**Table of band gap on the k-point mesh and maximum atomic spin moment for crystals of space group Pmmn**

This table lists the band gap on the k-point mesh and maximum atomic spin moment of 11 crystals of space group Pmmn, which I calculated with r2SCAN in VASP. I took the crystal structures as relaxed with PBE+U and did not relax them again. A gap below 0.1 eV counts as zero. Unlike the other columns, the mean atomic mass needs no calculation beyond the formula.

| crystal | mean atomic mass (u) | gap on the k-point mesh (eV) | max. spin moment of an atom (μB) |
|---|---|---|---|
| BaVCrO4 | 43 | 0.8 | 2.8 |
| CsRbCr2F8 | 40 | 2.4 | 2.9 |
| Rb2VF7 | 35 | 2.5 | 0.0 |
| SrMn4O9 | 32 | 0.2 | 3.0 |
| K5FeO4 | 32 | 1.5 | 4.0 |
| SrCr4O9 | 31 | 0.2 | 2.2 |
| CaFeCoO4 | 31 | 1.4 | 4.1 |
| K4NaMnO4 | 30 | 1.1 | 3.6 |
| KVF4 | 28 | 1.0 | 1.9 |
| NaV2O4 | 27 | 0.0 | 1.7 |
| K2CrSiO5 | 26 | 0.6 | 2.0 |

The maximum atomic spin moment and the mean atomic mass do not follow each other in any clear way here. The maximum atomic spin moment ranges from 0.0 μB for Rb2VF7 up to 4.1 μB for CaFeCoO4. Averaged over the 4 crystals that contain vanadium, the maximum atomic spin moment is 1.6 μB. For the rest it is 3.1 μB.